# Calculated Fermi velocity and formation energy of crystals that contain antimony

Below are calculated values for 8 crystals that contain antimony. The table gives the Fermi velocity and formation energy, computed with PBEsol in SIESTA 5.4.2.

\begin{tabular}{lrrr}
\hline
crystal & structure & mean Fermi velocity (×10⁵ m/s) & formation energy (eV/atom) \\
\hline
AlSbAsP & P3m1 & 5.1 & 0.03 \\
GaInSbN & R3m & 5.3 & 0.03 \\
GaSbAsP & Pmm2 & 5.5 & 0.15 \\
NiCu2Sb & Heusler & 6.4 & 0.21 \\
NiSnSb2 & R3m & 5.5 & 0.27 \\
Cu2SnSb & Cmmm & 10.6 & 0.28 \\
NiSb & zinc blende & 6.7 & 0.42 \\
SiSb & WC type & 12.7 & 0.55 \\
\hline
\end{tabular}

The formation energy and the Fermi velocity tend to rise together. A higher formation energy usually comes with a higher Fermi velocity. Compare NiSnSb2 with NiCu2Sb. The formation energy is 0.27 eV/atom for NiSnSb2 and 0.21 eV/atom for NiCu2Sb. The Fermi velocity is 5.5 ×10⁵ m/s for NiSnSb2 and 6.4 ×10⁵ m/s for NiCu2Sb, so it is lower for the crystal with the higher formation energy.